**Point defects in crystals that contain antimony, calculated distance to the site's neighbours and change in volume per atom**

Listed here are 10 point defects in crystals that contain antimony and their distance to the site's neighbours and change in volume per atom, each value calculated by VASP 6.6.1 with PBE.

```
crystal,crystal structure,defect,mean distance to neighbours (Å),change in volume (%)
PtSb,NiAs type,"Ga-doped, cell of 32 atoms",2.84,0.8
Ga3SbP2,P3m1,5.56% Cd,2.58,0.6
RuSbAs,Pmn2_1,"12.5% Mn, −1% biaxial strain in the (010) plane",2.57,0.1
In5Sb3As2,R3m,"Sn-doped, cell of 30 atoms",2.81,-0.1
Al2In4Sb5As,P3m1,"Se-doped, cell of 36 atoms",2.75,-0.3
GaInSbAs,P3m1,"Se-doped, cell of 36 atoms",2.72,-0.3
AlGa2Sb3,P3m1,12.5% Zn,2.65,-0.6
Ga6SbAs2P3,P3m1,5.56% Fe,2.37,-1.0
BiSbTe3,Immm,8.33% As,3.10,-1.1
AlIn2Sb3,I-4m2,"S-doped, cell of 30 atoms",2.72,-1.1
```

Here distance to the site's neighbours says little about change in volume per atom. Crystals that contain gallium (4 of them) average 2.58 Å in distance to the site's neighbours. The others average 2.80 Å.